**Maximum zone-centre phonon frequency without LO shift, minimum direct gap, minimum optical phonon frequency and formation energy of crystals of four elements**

We calculated the maximum zone-centre phonon frequency without LO shift, minimum direct gap, minimum optical phonon frequency and formation energy of 11 crystals of four elements with PBEsol, using the unnamed code, and collect the values below.

| crystal | structure | max. phonon at Γ, no LO shift (cm⁻¹) | minimum direct gap (eV) | min. optical phonon at Γ (cm⁻¹) | formation energy (eV/atom) |
|---|---|---|---|---|---|
| AlGa2InAs4 | P3m1 | 360.9 | 0.21 | 39 | -0.2858 |
| RbScSeO | Pmm2 | 457.0 | 0.55 | 65 | -1.9279 |
| Sr2Zn3As2O2 | I4/mmm | 478.7 | 0.72 | 55 | -1.3376 |
| Al6SbAsP4 | Cm | 435.0 | 1.01 | 76 | -0.4533 |
| Al2Ga2As3P | Amm2 | 408.1 | 1.12 | 58 | -0.3959 |
| Sr2SiGeO6 | Fm-3m | 810.7 | 1.35 | 114 | -2.6071 |
| SrCaSn2O6 | Fm-3m | 832.7 | 1.54 | -220 | -2.2137 |
| Al2TeSeS | Cc | 455.1 | 2.50 | 49 | -0.7760 |
| ZrTi2Pb3O9 | Cm | 799.5 | 2.54 | 29 | -2.4268 |
| Sr2LaNbO6 | Pmm2 | 768.3 | 2.67 | -52 | -2.9526 |
| Sr2ScNbO6 | C2/c | 808.0 | 3.06 | -62 | -3.2217 |

The minimum direct gap is largest for Sr2ScNbO6 at 3.06 eV and smallest for AlGa2InAs4 at 0.21 eV. As the minimum direct gap grows, the formation energy tends to fall, though not in every case. An exception appears between Al2Ga2As3P (minimum direct gap 1.12 eV, formation energy -0.3959 eV/atom) and RbScSeO (minimum direct gap 0.55 eV, formation energy -1.9279 eV/atom). The minimum direct gap is larger for Al2Ga2As3P, but its formation energy is higher. The minimum direct gap barely separates Al2TeSeS (2.50 eV) from ZrTi2Pb3O9 (2.54 eV), while the formation energy does: -0.7760 eV/atom against -2.4268 eV/atom. Averaged over the 4 crystals that contain arsenic, the minimum direct gap is 0.77 eV. The remaining crystals average 2.03 eV. Negative entries in the phonon table stand for imaginary frequencies. Where they appear, the structure is not stable in this form. A calculation of this kind does not establish that a crystal can be made. Several of the crystals listed exist only on paper.